Listed below are 10 crystals of space group R3m that contain oxygen. For each, the bulk modulus, formation energy, Young's modulus and mean nearest-neighbour distance were obtained by calculation with PBEsol in VASP.

```
crystal      bulk modulus (GPa)  formation energy (eV/atom)  Young's modulus (GPa)  mean nearest-neighbour distance (Å)
AgNO3                        43                      −0.304                   14.9                                 1.53
Rb2IBrO6                     23                      −0.932                   37.5                                 2.01
LiCoSeO                      53                      −0.985                   51.2                                 2.08
Sn4S7O                       47                      −0.552                   74.1                                 2.43
MgCdO2                      108                      −1.816                   78.5                                 2.02
Zn3CdSiSnO8                 165                      −1.654                   81.7                                 1.90
MgZn2CdO4                   124                      −1.639                   88.3                                 1.99
ZrHfPb2O6                   138                      −2.617                  158.9                                 2.11
MgGa3InCdO8                 161                      −1.907                  162.8                                 2.02
MgAl2O4                     192                      −3.044                  264.7                                 1.87
```

Crystals with a higher bulk modulus tend to have a higher Young's modulus as well. The tendency does not hold for Zn3CdSiSnO8 and ZrHfPb2O6. With a bulk modulus of 165 GPa, Zn3CdSiSnO8 exceeds ZrHfPb2O6 (138 GPa), but the Young's modulus of Zn3CdSiSnO8, 81.7 GPa, is lower than that of ZrHfPb2O6, 158.9 GPa. Averaged over the 4 crystals that contain magnesium, the Young's modulus is 148.6 GPa, compared with 69.7 GPa for the others.

Not all of these crystals are necessarily accessible in practice. Calculations of this kind do not settle the question, and some of the crystals exist only on paper.